Using UPET with PET-OMAD-S, we calculated the density and isotopically pure lattice thermal conductivity at 300 K of 6 crystals of space group Pmn2_1. The results are tabulated here.

```
crystal  density (g/cm³)  lattice thermal conductivity at 300 K, single isotopes (W/(m K))
AlInP2              3.72                                                                25
InAlSb2             5.05                                                                 8
B2PN                3.24                                                                94
InAlN2              5.53                                                                59
ZnBeSe2             4.96                                                                19
ZnHgSe2             6.95                                                                 1
```

With 6.95 g/cm³, the density of ZnHgSe2 is the highest in the set. At the other end, B2PN has 3.24 g/cm³. A higher isotopically pure lattice thermal conductivity at 300 K mostly goes with a lower density, though not in every case. An exception is InAlN2, whose isotopically pure lattice thermal conductivity at 300 K of 59 W/(m K) exceeds that of ZnBeSe2 (19 W/(m K)), yet whose density (5.53 g/cm³) is higher than that of ZnBeSe2 (4.96 g/cm³).